Calculations with PET-MAD-S 1.6 in UPET 0.3.1 supplied the density, formation energy and mean nearest-neighbour distance shown for the 8 crystals of space group P6_3/mmc in this table.

| crystal | density (g/cm³) | formation energy (eV/atom) | mean nearest-neighbour distance (Å) |
|---|---|---|---|
| Ta2InC | 13.05 | -0.4695 | 2.3950 |
| HfP | 9.70 | -1.4299 | 2.5876 |
| Cu3Sn | 9.13 | 0.0302 | 2.6152 |
| ZrRe2 | 14.66 | -0.4088 | 2.7533 |
| InAg2 | 9.51 | -0.0006 | 2.8117 |
| LiAg3 | 8.24 | -0.1086 | 2.8371 |
| NaIn2 | 5.34 | -0.2480 | 3.0263 |
| SrIn3 | 6.22 | -0.4357 | 3.2058 |

At 3.2058 Å, the mean nearest-neighbour distance of SrIn3 is the largest listed, whereas that of Ta2InC, at 2.3950 Å, is the smallest. The mean nearest-neighbour distance and the density largely move against each other, and a lower density is found mostly among the crystals whose mean nearest-neighbour distance is larger. Not every pair follows it, however. For ZrRe2 the mean nearest-neighbour distance is 2.7533 Å and for HfP it is 2.5876 Å, so ZrRe2 has the larger mean nearest-neighbour distance, but its density of 14.66 g/cm³ is higher than the 9.70 g/cm³ found for HfP.